### Calculated density and volume per atom for crystals of three elements

The density and volume per atom shown for these 9 crystals of three elements come from PET-OMat-S+D3(BJ) calculations run in UPET. The column of mean atomic mass is taken from the formula of each crystal.

| crystal | structure | mean atomic mass (u) | density (g/cm³) | volume per atom (Å³) |
|---|---|---|---|---|
| Si5GeN8 | I-4 | 23 | 3.9 | 9.88 |
| TiZnO3 | Pna2_1 | 32 | 5.3 | 10.13 |
| Mg2TiO4 | spinel | 23 | 3.6 | 10.58 |
| LaLuO3 | P3m1 | 72 | 8.4 | 14.35 |
| W2SeS3 | Pmn2_1 | 90 | 8.3 | 18.21 |
| W4Se3S5 | Cm | 94 | 8.5 | 18.45 |
| Ga2SeS | Imm2 | 63 | 4.5 | 23.01 |
| K3AuGe4 | Pmmn | 76 | 4.3 | 29.23 |
| YSbI6 | R3 | 122 | 4.9 | 41.08 |

- As a rule, the volume per atom is larger where the mean atomic mass is higher, with some exceptions.
- W2SeS3 has a higher mean atomic mass than Ga2SeS (90 u against 63 u). Its volume per atom, at 18.21 Å³, is nevertheless smaller than the 23.01 Å³ of Ga2SeS.
- W4Se3S5 and K3AuGe4 form a further exception: W4Se3S5 has the higher mean atomic mass (94 u against 76 u), yet its volume per atom is smaller than that of K3AuGe4 (18.45 Å³ against 29.23 Å³).